### Calculated Fermi velocity and density of states near the Fermi level of elemental crystals

We calculated the Fermi velocity and density of states near the Fermi level for 13 elemental crystals with PBE in Elk. The results are given in the table. We took the crystal structures as previously relaxed with PBEsol.

| crystal | structure | mean Fermi velocity (×10⁵ m/s) | DOS within 0.2 eV of the Fermi level (states/eV per atom) |
|---|---|---|---|
| Sr | hcp | 2.5 | 1.37 |
| Y | hcp | 2.6 | 1.94 |
| Zr | hcp | 3.0 | 1.00 |
| Ti | bcc | 3.1 | 2.17 |
| Zr | P6/mmm | 3.3 | 0.95 |
| Hf | P6/mmm | 3.7 | 0.80 |
| Hf | fcc | 4.8 | 1.41 |
| Li | R-3m | 7.7 | 0.50 |
| Os | hcp | 8.0 | 0.58 |
| Mg | fcc | 11.5 | 0.46 |
| Au | bcc | 14.0 | 0.28 |
| In | fcc | 14.6 | 0.45 |
| Al | hcp | 14.7 | 0.43 |

At one end of the range stood Ti, with a density of states near the Fermi level of 2.17 states/eV per atom, the highest density of states near the Fermi level in the table. At the other end stood Au, with 0.28 states/eV per atom. Crystals with a higher density of states near the Fermi level mostly had a lower Fermi velocity, though the tendency was not strict. For Ti compared with Sr, the tendency was reversed. The density of states near the Fermi level was 2.17 states/eV per atom against 1.37 states/eV per atom, while the Fermi velocity was 3.1 ×10⁵ m/s against 2.5 ×10⁵ m/s, so Ti had the higher density of states near the Fermi level and still the higher Fermi velocity.